Computed distance to the site's neighbours and substitution energy of point defects in crystals that contain tellurium

The table below contains 14 point defects in crystals that contain tellurium. For each of them it gives the distance to the site's neighbours and substitution energy, which were calculated with PBEsol using VASP.

```
crystal,crystal structure,defect,mean distance to neighbours (Å),substitution energy (eV)
ScTe,NiAs type,"Bi-doped, cell of 36 atoms",3.160,3.4
Sc2GeTe4,–,"Hg-doped, sheet, cell of 28 atoms",3.335,3.0
Ca4Te3Se,Pm-3m,"Sb-doped, cell of 32 atoms",3.222,2.9
Mg2ZnCdTe4,P3m1,"Sb-doped, cell of 32 atoms",3.017,2.3
MgZnTe2,P-4m2,"As-doped, cell of 32 atoms",2.484,1.6
NaAlTeS,Pmm2,"Bi-doped, cell of 32 atoms",2.684,1.2
CdPbTeSe,R3m,"Sb-doped, +3% biaxial strain in the (0001) plane, cell of 28 atoms",3.063,1.1
Sn2TeS,R-3m,"Cu-doped, cell of 28 atoms",2.730,1.0
Mg6TeSe3S2,P3m1,"Cl-doped, cell of 48 atoms",2.647,1.0
CdHg2Te2Se,P3m1,"Sb-doped, cell of 24 atoms",2.724,0.9
MgHgTeSe,R3m,"Cu-doped, cell of 28 atoms",2.460,0.9
InCuTeS,R3m,"Pt-doped, cell of 28 atoms",2.506,0.5
CdHg4Te5,R3m,"S-doped, cell of 30 atoms",2.598,0.1
ZnCu2GeTe4,I-42m,"Si-doped, cell of 32 atoms",2.571,0.0
```

Of all crystals in the table, Hg-doped Sc2GeTe4 has the largest distance to the site's neighbours (3.335 Å) and Cu-doped MgHgTeSe the smallest (2.460 Å). There is a tendency, with some exceptions, for the substitution energy to be higher in crystals where the distance to the site's neighbours is larger. Not every pair follows the trend. Sb-doped CdHg2Te2Se, whose distance to the site's neighbours is larger than that of As-doped MgZnTe2 (2.724 Å versus 2.484 Å), has a substitution energy of 0.9 eV, which is lower than the 1.6 eV found for As-doped MgZnTe2. If the table is split into the 3 crystals that contain mercury and the rest, the mean distance to the site's neighbours is 2.594 Å for the first group and 2.856 Å for the second. Each defect here is neutral, and its energy is taken relative to the pure elements, with which atoms are exchanged.